We calculated the density of states near the Fermi level, distance to the site's neighbours and change in volume per atom of 8 point defects in crystals that contain germanium with LDA, using Quantum ESPRESSO, and list them in the following table.

\begin{tabular}{lrrrrr}
\hline
crystal & crystal structure & defect & DOS within 0.4 eV of the Fermi level (states/eV per atom) & mean distance to neighbours (Å) & change in volume (\%) \\
\hline
Ge3C & R3m & Al-doped, cell of 28 atoms & 0.1 & 2.14 & -1.1 \\
Si2GeC & P3m1 & 25\% Ga & 0.2 & 2.35 & -0.5 \\
W4Si5Ge3 & Amm2 & 20\% Al & 0.3 & 2.65 & 1.2 \\
GeSn & zinc blende & 25\% Al & 0.3 & 2.47 & -4.8 \\
Mo3Ge & Pm-3n & 16.7\% W & 0.5 & 2.84 & 0.4 \\
Ti4Si3Ge & Cmmm & 6.25\% Sc & 0.6 & 2.77 & 0.7 \\
Mn2Al2GePb & P4mm & 25\% Mo & 0.6 & 2.73 & 4.9 \\
Hf4Ni7Ge6 & Im-3m & 14.3\% Pd & 0.7 & 2.51 & 2.2 \\
\hline
\end{tabular}

In most cases, the larger the change in volume per atom, the higher the density of states near the Fermi level. Si2GeC with 25% Ga runs against this trend: its change in volume per atom is larger than that of GeSn with 25% Al (-0.5 % against -4.8 %), yet its density of states near the Fermi level is lower (0.2 states/eV per atom against 0.3 states/eV per atom). Al-doped Ge3C sits at the bottom of the density of states near the Fermi level range with 0.1 states/eV per atom, and Hf4Ni7Ge6 with 14.3% Pd at the top with 0.7 states/eV per atom.